The table contains 11 nitrogen vacancies together with their outward shift of the neighbours and defect formation energy, which were calculated with PBEsol in Quantum ESPRESSO 7.5.

| crystal | crystal structure | defect | mean outward shift of neighbours (Å) | defect formation energy (eV) |
|---|---|---|---|---|
| ScTiN2 | R-3m | N vacancy, cell of 27 atoms | 0.09 | 3.54 |
| Sc3InN4 | P4/mmm | N vacancy (next to 6 Sc), cell of 31 atoms | 0.08 | 3.88 |
| Zr3CN | R3c | N vacancy, cell of 29 atoms | 0.07 | 3.91 |
| Hf2TiN3 | P-3m1 | N vacancy (next to 3 Hf and 3 Ti), cell of 23 atoms | 0.05 | 3.29 |
| ZrHfN2 | P4/mmm | N vacancy (next to 2 Hf and 4 Zr), cell of 31 atoms | 0.03 | 3.48 |
| NbMo3CN3 | P3m1 | N vacancy (site 1 of 3), cell of 31 atoms | 0.02 | 2.39 |
| Al3InN4 | P3m1 | N vacancy (site 1 of 4), cell of 31 atoms | 0.00 | 5.36 |
| TaNbCN | R3m | N vacancy, cell of 27 atoms | 0.00 | 1.57 |
| WMoN2 | P3m1 | N vacancy (site 3 of 4), cell of 31 atoms | −0.01 | 1.57 |
| Si2GeN4 | Pm | N vacancy (site 6 of 8), cell of 27 atoms | −0.02 | 4.45 |
| Ge2SiN4 | Pm | N vacancy (site 8 of 8), cell of 27 atoms | −0.12 | 2.50 |

Across the table, the defect formation energy did not follow the outward shift of the neighbours in any clear way. Of all the crystals in the table, the N vacancy in ScTiN2 had the largest outward shift of the neighbours (0.09 Å), and the N vacancy in Ge2SiN4 had the smallest outward shift of the neighbours (−0.12 Å). Each defect was neutral, and its energy was calculated for atoms exchanged with the pure elements.